We calculated orbital moment of the most magnetic element, mean nearest-neighbour distance, density and maximum zone-centre phonon frequency without LO shift for 9 crystals of two elements with PBEsol in VASP, and the results are collected in the table below.

| crystal | structure | orbital moment of the most magnetic element (μB) | mean nearest-neighbour distance (Å) | density (g/cm³) | max. phonon at Γ, no LO shift (cm⁻¹) |
|---|---|---|---|---|---|
| CrPt3 | Cu3Au type | 0.1397 | 2.7293 | 18.4 | 207.9 |
| CoNi | P4/mmm | 0.0820 | 2.4249 | 9.4 | 278.8 |
| Ni2Pd | CdI2 type | 0.0639 | 2.4753 | 10.3 | 273.4 |
| FeCu | P4/mmm | 0.0548 | 2.4437 | 8.8 | 284.8 |
| FeCo | CsCl type | 0.0545 | 2.4240 | 8.7 | 248.5 |
| AlFe3 | Fm-3m | 0.0537 | 2.4515 | 7.1 | 369.3 |
| TiCo | CsCl type | 0.0253 | 2.5404 | 7.0 | 236.6 |
| MnB2 | P6/mmm | 0.0072 | 1.8903 | 5.8 | 890.2 |
| CrB2 | P6/mmm | -0.0145 | 1.8892 | 5.5 | 946.6 |

In most cases a higher orbital moment of the most magnetic element goes along with a higher density. CoNi goes against this: its orbital moment of the most magnetic element is higher than that of Ni2Pd (0.0820 μB against 0.0639 μB), yet its density is lower (9.4 g/cm³ against 10.3 g/cm³). The orbital moment of the most magnetic element is highest for CrPt3, at 0.1397 μB, and lowest for CrB2, at -0.0145 μB.